# Calculated band gap, electron affinity and ionisation energy of films that contain scandium

Here you'll find 12 films that contain scandium. For each, the band gap, electron affinity and ionisation energy were calculated with PBEsol in VASP.

```
crystal              crystal structure                     film  band gap (eV)  electron affinity (eV)  ionisation energy (eV)
Sc2Al5N7(110)                        –  11 Å, Sc at the surface            1.6                   1.855                    3.48
Y2ScGaN4(11-20)                      –   8 Å, Ga at the surface            1.4                   2.117                    3.49
Sc2Al5In3N10(11-20)                  –   8 Å, Sc at the surface            1.7                   2.644                    4.34
ScInN2(010)                     Pna2_1                   10.6 Å            1.6                   2.891                    4.54
Sc4AlN5(110)                    I4/mmm                    8.8 Å            0.3                   3.281                    3.59
Sc3AlN4(010)                      C2/m                    4.6 Å            0.3                   3.295                    3.63
Sc2InN3(10-10)                   P-3m1                   11.2 Å            0.3                   3.413                    3.74
ScGaO3(001)                       Pnma                   10.0 Å            2.9                   3.568                    6.44
Cs2NaScI6(110)                   Fm-3m                   16.8 Å            2.1                   3.601                    5.75
ScVO4(101)                      I4_1/a                    8.8 Å            2.6                   3.922                    6.55
ScInO3(11-20)                      R3m                    5.1 Å            1.9                   4.050                    5.99
BaScIO2(100)                      Cmcm                   12.1 Å            1.7                   4.401                    6.06
```

In most cases, the crystals with a larger band gap also show a higher ionisation energy. Sc2Al5N7(110) and Sc2InN3(10-10) go against the trend. With 1.6 eV against 0.3 eV, Sc2Al5N7(110) has the larger band gap, yet its ionisation energy of 3.48 eV is lower than the 3.74 eV of Sc2InN3(10-10). The same happens with Y2ScGaN4(11-20) and Sc3AlN4(010): Y2ScGaN4(11-20) has the larger band gap, 1.4 eV versus 0.3 eV, while its ionisation energy is lower, 3.49 eV versus 3.63 eV. On average, the band gap is 1.0 eV for the 7 crystals that contain nitrogen and 2.2 eV for the rest.